Computed minimum direct gap and effective electron mass of crystals that contain gallium

This table holds calculated values, not measured ones: the minimum direct gap and effective electron mass of 15 crystals that contain gallium, obtained with PW91 in GPAW. The geometries were fixed in advance by a relaxation with PBEsol, and these calculations used them as they were. I did not calculate the mean atomic mass. It comes directly from the chemical formula.

| crystal | minimum direct gap (eV) | electron mass (mₑ) | mean atomic mass (u) |
|---|---|---|---|
| Al2GaInSbAs3 (Amm2) | 0.494 | 0.06 | 73.13 |
| GaIn3P4 (P-43m) | 0.826 | 0.07 | 67.26 |
| AlGa2As2P (I-4m2) | 1.350 | 0.09 | 57.87 |
| GaInCu2O4 (P-3m1) | 1.064 | 0.47 | 46.95 |
| AlGaInN3 (Cmc2_1) | 1.468 | 0.18 | 42.26 |
| AlGaIn2O6 (P-6m2) | 2.192 | 0.24 | 42.23 |
| Ga2O3 (P3_121) | 1.819 | 0.30 | 37.49 |
| ScGa3O6 (R3) | 3.516 | 0.32 | 35.01 |
| AlGa2N3 (P3m1) | 2.506 | 0.23 | 34.74 |
| ScGaO3 (R3c) | 4.017 | 0.50 | 32.54 |
| GaAlN2 (Pmn2_1) | 3.040 | 0.26 | 31.18 |
| GaB2P3 (I-4m2) | 0.596 | 0.33 | 30.71 |
| ScAl2GaN4 (P3m1) | 3.162 | 0.95 | 28.08 |
| ScAl2GaO6 (R3) | 4.691 | 0.48 | 26.46 |
| Al5GaN6 (P31m) | 3.835 | 0.29 | 24.06 |

The effective electron mass ranges from 0.06 mₑ for Al2GaInSbAs3 to 0.95 mₑ for ScAl2GaN4. Crystals with a larger effective electron mass mostly have a lower mean atomic mass. The tendency does not hold for GaInCu2O4 and AlGa2N3. The effective electron mass of GaInCu2O4 is 0.47 mₑ and that of AlGa2N3 is 0.23 mₑ, but the mean atomic mass of GaInCu2O4, 46.95 u, is higher than the 34.74 u of AlGa2N3. The mean effective electron mass is 0.56 mₑ for the 4 crystals that contain scandium and 0.23 mₑ for all other crystals here.